### Table of maximum gap near the Fermi level and maximum atomic spin moment for point defects in crystals that contain oxygen

I ran PBEsol calculations in SIESTA 5.4.2 on 15 point defects in crystals that contain oxygen to get their maximum gap near the Fermi level and maximum atomic spin moment. The table gives the results.

<table>
<tr><th>crystal</th><th>crystal structure</th><th>defect</th><th>max. gap near the Fermi level (eV)</th><th>max. spin moment of an atom (μB)</th></tr>
<tr><td>NiCO3</td><td>R-3c</td><td>Ni vacancy, cell of 39 atoms</td><td>0.84</td><td>1.5</td></tr>
<tr><td>Sc2ZnSnO6</td><td>R3</td><td>16.7% N</td><td>1.68</td><td>0.8</td></tr>
<tr><td>Zr3HfO8</td><td>Pmm2</td><td>Nb-doped, cell of 24 atoms</td><td>3.38</td><td>0.7</td></tr>
<tr><td>ScTa2AlO8</td><td>Imm2</td><td>W-doped, cell of 36 atoms</td><td>1.87</td><td>0.7</td></tr>
<tr><td>HfO2</td><td>Pca2_1</td><td>12.5% Nb</td><td>3.12</td><td>0.7</td></tr>
<tr><td>Al2O3</td><td>R3m</td><td>N-doped, cell of 35 atoms</td><td>3.01</td><td>0.7</td></tr>
<tr><td>ZnGa2O4</td><td>spinel</td><td>Zn vacancy, cell of 27 atoms</td><td>2.43</td><td>0.4</td></tr>
<tr><td>MgZnO2</td><td>P3m1</td><td>Zn vacancy, cell of 35 atoms</td><td>2.02</td><td>0.3</td></tr>
<tr><td>MgZn4O5</td><td>Cm</td><td>Zn vacancy (site 3 of 4), cell of 29 atoms</td><td>1.46</td><td>0.3</td></tr>
<tr><td>ScAuO2</td><td>R-3m</td><td>Sn-doped, cell of 28 atoms</td><td>0.92</td><td>0.2</td></tr>
<tr><td>HfSiO4</td><td>I4_1/a</td><td>H interstitial, cell of 25 atoms</td><td>4.62</td><td>0.2</td></tr>
<tr><td>ZnGeO3</td><td>R3c</td><td>Zn-on-Ge antisite, cell of 40 atoms</td><td>1.90</td><td>0.1</td></tr>
<tr><td>In2O3</td><td>R-3c</td><td>Cd-doped, cell of 30 atoms</td><td>0.80</td><td>0.1</td></tr>
<tr><td>ScAlO3</td><td>R3c</td><td>Hf-doped, cell of 40 atoms</td><td>4.76</td><td>0.1</td></tr>
<tr><td>Li2TaNbO6</td><td>R3</td><td>Li vacancy (site 2 of 2), cell of 39 atoms</td><td>3.27</td><td>0.1</td></tr>
</table>

In this set the maximum gap near the Fermi level does not follow the maximum atomic spin moment in any clear way.